For 9 point defects in crystals that contain magnesium, the maximum gap near the Fermi level and maximum atomic spin moment were calculated with r2SCAN using the unnamed plane-wave code, and the results are given in the following table.

<table>
<tr><th>crystal</th><th>crystal structure</th><th>defect</th><th>max. gap near the Fermi level (eV)</th><th>max. spin moment of an atom (μB)</th></tr>
<tr><td>MgH2</td><td>rutile</td><td>H vacancy, cell of 47 atoms</td><td>2.22</td><td>0.0</td></tr>
<tr><td>MgCN2</td><td>R-3m</td><td>far pair of Ge dopants, cell of 64 atoms</td><td>1.84</td><td>0.1</td></tr>
<tr><td>MgZnO2</td><td>R-3m</td><td>Mg vacancy, cell of 63 atoms</td><td>3.15</td><td>0.2</td></tr>
<tr><td>Mg2PN3</td><td>Cmc2_1</td><td>12.5% Sb</td><td>0.92</td><td>0.2</td></tr>
<tr><td>MgPSe3</td><td>–</td><td>Bi-doped, sheet, cell of 40 atoms</td><td>0.91</td><td>0.3</td></tr>
<tr><td>MgZn2O3</td><td>Pmm2</td><td>6.25% Ag</td><td>1.56</td><td>0.3</td></tr>
<tr><td>MgAl2O4</td><td>Cmcm</td><td>Na-doped, cell of 42 atoms</td><td>5.73</td><td>0.3</td></tr>
<tr><td>Mg2CdSe3</td><td>Cc</td><td>5.56% As</td><td>1.40</td><td>0.4</td></tr>
<tr><td>MgS</td><td>P6_3mc</td><td>Cu-doped, cell of 32 atoms</td><td>3.21</td><td>0.5</td></tr>
</table>

Knowing the maximum gap near the Fermi level of a crystal in this table gave little indication of its maximum atomic spin moment. Of the crystals in the table, Na-doped MgAl2O4 had the largest maximum gap near the Fermi level, at 5.73 eV, and Bi-doped MgPSe3 the smallest, at 0.91 eV. For the Mg vacancy in MgZnO2 and Cu-doped MgS, the maximum gap near the Fermi level was close (3.15 eV and 3.21 eV), whereas the maximum atomic spin moment was not: 0.2 μB for the Mg vacancy in MgZnO2 and 0.5 μB for Cu-doped MgS.